We calculated distance to the site's neighbours and change in volume per atom for 11 arsenic-doped crystals. The runs used SevenNet-0 in SevenNet 0.13.0. Results are in the table.

```
crystal     crystal structure                                                                 defect  mean distance to neighbours (Å)  change in volume (%)
MgAl2O4                  Cmcm                                             As-doped, cell of 70 atoms                           2.3471                 5.518
Mg2VO4                 spinel                                             As-doped, cell of 28 atoms                           2.2154                 4.488
Th3YP8                     Pm                                             As-doped, cell of 24 atoms                           3.0235                 1.532
SiGeSn2                 P-4m2                                             As-doped, cell of 32 atoms                           2.7301                 1.017
BaSrSi4                  P2/m                                             As-doped, cell of 24 atoms                           2.6228                 0.956
SiC5                     P3m1  As-doped, +0.75% biaxial strain in the (0001) plane, cell of 54 atoms                           1.9165                 0.939
PdPt3Si3Ge                 Pm                                             As-doped, cell of 32 atoms                           2.7407                 0.753
Cd2SeS                  P-4m2                                             As-doped, cell of 32 atoms                           2.6067                 0.444
Ca2TeSe                  R-3m                                             As-doped, cell of 28 atoms                           2.9657                 0.268
Si                       C2/m                                             As-doped, cell of 32 atoms                           2.4291                 0.240
Li8TeS3                 Pm-3m                                             As-doped, cell of 48 atoms                           2.5192                -0.896
```

In this table the distance to the site's neighbours and the change in volume per atom show no clear relation. The change in volume per atom ranges from -0.896 % for As-doped Li8TeS3 to 5.518 % for As-doped MgAl2O4.